# Crystals that contain nitrogen, with calculated Fermi velocities

The table below gives Fermi velocities for 17 crystals that contain nitrogen, calculated with r2SCAN+rVV10 using VASP. Before these calculations, all structures had been relaxed with rev-vdW-DF2. Unlike the other columns, the mean atomic mass does not come from the calculations but from the formula of each crystal.

\begin{tabular}{lrrr}
\hline
crystal & structure & mean atomic mass (u) & mean Fermi velocity (×10⁵ m/s) \\
\hline
GaBSbN & R3m & 54.1 & 11.1 \\
GaInBiN & P3m1 & 101.9 & 10.3 \\
BN & WC type & 12.4 & 9.1 \\
AlInBrN & R3m & 58.9 & 6.0 \\
CoBN2 & P-6m2 & 24.4 & 5.8 \\
AlTlPN & P3m1 & 69.1 & 5.5 \\
SiGeN2 & P-6m2 & 32.2 & 5.1 \\
SrSiN2 & P-6m2 & 35.9 & 5.0 \\
SiPbN2 & P-6m2 & 65.8 & 4.5 \\
HgSnPN & P-6m2 & 91.1 & 3.7 \\
CaSiN2 & P-6m2 & 24.0 & 3.2 \\
CaRuN2 & R3m & 42.3 & 3.2 \\
Ba2N & R-3m & 96.2 & 3.0 \\
BaRuN2 & R3m & 66.6 & 3.0 \\
RuSnN2 & R3m & 61.9 & 2.7 \\
RuPbN2 & R3m & 84.1 & 2.5 \\
ScBN2 & P-6m2 & 20.9 & 2.1 \\
\hline
\end{tabular}

The highest Fermi velocity here is that of GaBSbN, 11.1 ×10⁵ m/s, and the lowest is that of ScBN2, 2.1 ×10⁵ m/s. We see no clear connection between the Fermi velocity and the mean atomic mass of these crystals. The 4 crystals that contain ruthenium have a mean Fermi velocity of 2.9 ×10⁵ m/s. The others have a mean of 5.7 ×10⁵ m/s.